# Calculated maximum zone-centre phonon frequency without LO shift, minimum optical phonon frequency and mean nearest-neighbour distance of crystals of space group Imm2

We calculated the maximum zone-centre phonon frequency without LO shift, minimum optical phonon frequency and mean nearest-neighbour distance of 10 crystals of space group Imm2 with PET-MAD-S 1.6 in UPET, and the table summarizes the results.

| crystal | max. phonon at Γ, no LO shift (cm⁻¹) | min. optical phonon at Γ (cm⁻¹) | mean nearest-neighbour distance (Å) |
|---|---|---|---|
| GePbC14 | 1207 | 131.1 | 1.5887 |
| YGaInN3 | 590 | -188.6 | 2.2046 |
| In2BSb2As | 538 | 46.9 | 2.4025 |
| GeSnPb2C2 | 534 | 67.3 | 2.3147 |
| Si2Ge | 482 | 109.2 | 2.3700 |
| Al2GaBi2P | 407 | 46.7 | 2.5112 |
| Hf3Si3As8 | 390 | 31.0 | 2.4598 |
| ZrHfW2Mo2 | 287 | 125.7 | 2.8286 |
| Sc2GeTe2Se2 | 232 | -89.3 | 2.6982 |
| SrGa2In2 | 201 | 22.4 | 2.8571 |

- Of all the crystals listed, SrGa2In2 has the largest mean nearest-neighbour distance, at 2.8571 Å. The smallest value belongs to GePbC14, at 1.5887 Å.
- Crystals with a larger mean nearest-neighbour distance mostly have a lower maximum zone-centre phonon frequency without LO shift, though this is a tendency and not a strict rule.
- The trend does not hold for In2BSb2As and GeSnPb2C2. The mean nearest-neighbour distance is 2.4025 Å for In2BSb2As and 2.3147 Å for GeSnPb2C2, while the maximum zone-centre phonon frequency without LO shift is 538 cm⁻¹ and 534 cm⁻¹ respectively, so the maximum zone-centre phonon frequency without LO shift of In2BSb2As is higher.

In the phonon table, negative frequencies are the usual way of writing imaginary ones. An imaginary frequency means the structure is not stable in this form.